# Distance to the site's neighbours, maximum gap near the Fermi level and substitution energy for manganese-doped crystals

Each of the 7 manganese-doped crystals below appears with its distance to the site's neighbours, maximum gap near the Fermi level and substitution energy, computed with r2SCAN in the unnamed plane-wave code.

| crystal | crystal structure | defect | mean distance to neighbours (Å) | max. gap near the Fermi level (eV) | substitution energy (eV) |
|---|---|---|---|---|---|
| Mo3Te4 | R-3 | Mn-doped, cell of 28 atoms | 2.6634 | 0.5 | 0.6 |
| Al2Ru | Fddd | Mn-doped, cell of 48 atoms | 2.6024 | 0.2 | 2.3 |
| ZnO | zinc blende | Mn-doped, cell of 54 atoms | 2.0292 | 0.6 | −0.4 |
| YGa2N3 | P3m1 | Mn-doped, cell of 24 atoms | 2.0187 | 0.3 | 0.9 |
| GaN | zinc blende | Mn-doped, cell of 32 atoms | 1.9810 | 1.1 | 1.5 |
| Li6BrClO2 | P4/mmm | Mn-doped, cell of 30 atoms | 1.9218 | 1.2 | 2.9 |
| LiH | rock salt | Mn-doped, cell of 54 atoms | 1.7548 | 2.1 | 1.8 |

Where the maximum gap near the Fermi level is larger, the distance to the site's neighbours is in most cases smaller. This does not hold for Mn-doped Mo3Te4 and Mn-doped Al2Ru. The maximum gap near the Fermi level of Mn-doped Mo3Te4 is larger (0.5 eV against 0.2 eV), while its distance to the site's neighbours is larger (2.6634 Å against 2.6024 Å). Among these crystals, the largest maximum gap near the Fermi level belongs to Mn-doped LiH, at 2.1 eV, and the smallest to Mn-doped Al2Ru, at 0.2 eV. For these neutral defects, the energies assume that atoms are exchanged with the pure elements.